## Calculated band gaps for crystals that contain gallium

This page collects the calculated band gaps of 10 crystals that contain gallium, obtained with r2SCAN in VASP 6.6.1. Before these calculations, the crystal structures had been relaxed with PBEsol. Unlike the other columns, the mean atomic mass is taken from the formula.

```json
[
  {"crystal": "Ga2CuSnN4 (P-6m2)", "band gap (eV)": 0.00, "mean atomic mass (u)": 47.22},
  {"crystal": "GaCuSn2O6 (R3)", "band gap (eV)": 0.00, "mean atomic mass (u)": 46.67},
  {"crystal": "ScHfGaAu (F-43m)", "band gap (eV)": 0.00, "mean atomic mass (u)": 122.53},
  {"crystal": "GaFe2Co (Heusler)", "band gap (eV)": 0.00, "mean atomic mass (u)": 60.09},
  {"crystal": "Ga2InHg3C3 (P-62m)", "band gap (eV)": 0.00, "mean atomic mass (u)": 99.12},
  {"crystal": "AlGaInBP4 (Cm)", "band gap (eV)": 0.74, "mean atomic mass (u)": 43.28},
  {"crystal": "AlGa2InAs4 (P-4m2)", "band gap (eV)": 0.90, "mean atomic mass (u)": 72.62},
  {"crystal": "Ga5SbP4 (I-4m2)", "band gap (eV)": 1.04, "mean atomic mass (u)": 59.43},
  {"crystal": "Al2Ga2As3P (Amm2)", "band gap (eV)": 1.57, "mean atomic mass (u)": 56.14},
  {"crystal": "ZnGa2S4 (P1)", "band gap (eV)": 2.15, "mean atomic mass (u)": 47.58}
]
```

Similar mean atomic mass does not mean similar band gap: Ga2CuSnN4 and ZnGa2S4 have 47.22 u and 47.58 u, but 0.00 eV and 2.15 eV. In this table, mean atomic mass and band gap show no clear relation.